**Crystals of space group P4/nmm, calculated formation energy, minimum optical phonon frequency, maximum zone-centre phonon frequency without LO shift and mean nearest-neighbour distance**

The table below lists the formation energy, minimum optical phonon frequency, maximum zone-centre phonon frequency without LO shift and mean nearest-neighbour distance of 14 crystals of space group P4/nmm, all calculated with SevenNet-l3i5 in SevenNet.

```
crystal     formation energy (eV/atom)  min. optical phonon at Γ (cm⁻¹)  max. phonon at Γ, no LO shift (cm⁻¹)  mean nearest-neighbour distance (Å)
ZrVC2                           −0.501                             −215                                806.36                                 2.14
NbCrC                           −0.343                             −131                                691.57                                 2.06
AlFe2Co4Si                      −0.410                              −75                                314.24                                 2.43
ZrAuSiAs                        −0.504                              −62                                298.25                                 2.76
ThCo2Sn2                        −0.356                              −45                                255.94                                 2.66
SrAu2As2                        −0.497                              −36                                183.91                                 2.79
ZnPbPF                          −0.946                               20                                282.54                                 2.52
ZrWN                            −0.200                               35                                408.73                                 2.29
ThBiSe                          −1.074                               37                                141.40                                 3.04
ThSbSe                          −1.263                               45                                142.93                                 3.06
ThAsSe                          −1.432                               46                                176.87                                 3.02
PdIrGe                          −0.270                               54                                248.13                                 2.48
TiPdGe                          −0.503                               60                                248.65                                 2.58
LiZrSiAs                        −0.802                               80                                399.83                                 2.64
```

Taken across the table, the crystals with the higher formation energy mostly show the smaller mean nearest-neighbour distance. SrAu2As2 goes against this: its formation energy is higher than that of ZnPbPF (−0.497 eV/atom against −0.946 eV/atom), yet its mean nearest-neighbour distance is larger (2.79 Å against 2.52 Å). The same happens with ThCo2Sn2 and ZrVC2. With −0.356 eV/atom for ThCo2Sn2 against −0.501 eV/atom for ZrVC2, ThCo2Sn2 has the higher formation energy, and still its mean nearest-neighbour distance (2.66 Å) is larger than that of ZrVC2 (2.14 Å). ZrVC2 and TiPdGe have almost the same formation energy (−0.501 eV/atom and −0.503 eV/atom), yet their values of mean nearest-neighbour distance differ clearly: 2.14 Å against 2.58 Å. Where the table gives a phonon frequency below zero, read it as imaginary: the structure is not stable in this form. Whether every crystal here can actually be made is not something these calculations tell us. Some are known only on paper.